# Crystals that contain niobium: density, mean nearest-neighbour distance and formation energy

For 9 crystals that contain niobium, the density, mean nearest-neighbour distance and formation energy were calculated with BEEF-vdW, using VASP, and are listed in the table. The mean atomic mass in the table follows from the chemical formula alone.

| crystal | structure | density (g/cm³) | mean nearest-neighbour distance (Å) | formation energy (eV/atom) | mean atomic mass (u) |
|---|---|---|---|---|---|
| TaNbGa2O8 | Cm | 5.79 | 1.90 | −2.42 | 45 |
| LuNbO4 | I4_1/a | 7.40 | 1.96 | −3.21 | 55 |
| HfNb3N4 | I4/mmm | 9.63 | 2.22 | −1.10 | 64 |
| HfNb3CN3 | Pm-3m | 9.51 | 2.23 | −1.04 | 64 |
| TiNb2Si6 | C222 | 5.13 | 2.57 | −0.54 | 45 |
| Ta3NbSi2 | Fmm2 | 11.77 | 2.61 | −0.57 | 115 |
| NbAs | I4_1md | 7.83 | 2.64 | −0.63 | 84 |
| NbAl | P4/mmm | 5.90 | 2.84 | −0.30 | 60 |
| NbAu2 | I4/mmm | 14.88 | 2.87 | 0.03 | 162 |

Among these crystals, NbAu2 has the highest formation energy (0.03 eV/atom) and LuNbO4 the lowest (−3.21 eV/atom). On the whole, the mean nearest-neighbour distance and the formation energy rise together: a larger mean nearest-neighbour distance mostly goes with a higher formation energy. One exception is NbAs. Its mean nearest-neighbour distance of 2.64 Å is larger than the 2.57 Å of TiNb2Si6, but its formation energy, −0.63 eV/atom, is lower than that of TiNb2Si6, −0.54 eV/atom.